What follows is a table of 7 crystals that contain sulfur. The band gap and effective hole mass in it were calculated at the GLLB-SC level with GPAW. Before these calculations, the structures had been relaxed with a different method, PBE+D3(BJ). The mean atomic mass is listed for reference. It is fixed by the composition, not computed.

```
crystal     structure  mean atomic mass (u)  band gap (eV)  hole mass (mₑ)
ZrHfSn2S8        P3m1                  63.6           1.96           0.921
ZrHfS4          P-3m1                  66.3           1.66           0.726
Ga4TeSe2S        P2/m                  74.6           1.45           0.292
YInSe2S           R3m                  78.7           2.35           0.704
Hf2TiSe3S3       P3m1                  82.0           0.54           0.252
Sb2Te2S           R3m                 106.2           0.74           0.135
CdPbSeS          P3m1                 107.7           0.40           0.388
```

If you sort by band gap, YInSe2S comes out on top with 2.35 eV and CdPbSeS at the bottom with 0.40 eV. As a rough rule, crystals with a higher mean atomic mass here tend to have a smaller band gap, though not in every case. For YInSe2S and ZrHfS4, the mean atomic mass is 78.7 u and 66.3 u, and the band gap is 2.35 eV and 1.66 eV. Here the crystal with the higher mean atomic mass has the larger band gap, against the tendency.